We calculated the mean nearest-neighbour distance and surface energy of 16 films with (001) faces with CHGNet 0.3.0. The runs were done in the chgnet package. The table shows the results.

| crystal | crystal structure | film | mean nearest-neighbour distance (Å) | surface energy (J/m²) |
|---|---|---|---|---|
| Nb(001) | bcc | 4.9 Å | 2.8101 | 1.983 |
| Ca2VN3(001) | C2/c | 11.5 Å | 1.9945 | 0.565 |
| RuO2(001) | rutile | 10.8 Å | 1.9167 | 1.162 |
| HfO2(001) | rutile | 6.4 Å | 1.9563 | 1.256 |
| MgSiO3(001) | Pnma | 4.8 Å | 1.7836 | 0.839 |
| Hf2TiN3(001) | Immm | 18.7 Å | 2.1776 | 1.237 |
| GdP(001) | rock salt | 8.5 Å | 2.8286 | 0.504 |
| YCrO3(001) | Pnma | 5.2 Å | 2.0218 | 1.122 |
| ZrPt(001) | Cmcm | 8.5 Å | 2.7473 | 1.056 |
| Ni(001) | fcc | 3.5 Å | 2.4172 | 2.133 |
| FeB(001) | Pnma | 5.9 Å | 1.9158 | 1.716 |
| CdO(001) | P4_2/mnm | 3.6 Å | 2.0806 | 0.620 |
| ZrO2(001) | P2_1/c | 5.3 Å | 2.0114 | 0.828 |
| NiSi(001) | P2_13 | 6.8 Å | 2.2971 | 0.632 |
| Rh3Te4(001) | C2/m | 17.8 Å | 2.6214 | 0.487 |
| FeNi(001) | P2/m | 6.2 Å | 2.4886 | 1.156 |

The surface energy ranges from 0.487 J/m² for Rh3Te4(001) to 2.133 J/m² for Ni(001). In this table, the mean nearest-neighbour distance does not follow the surface energy in any clear way. For RuO2(001), the surface energy is 1.162 J/m² and the mean nearest-neighbour distance is 1.9167 Å. For FeNi(001), they are 1.156 J/m² and 2.4886 Å. So the surface energy matches closely, but the mean nearest-neighbour distance clearly differs.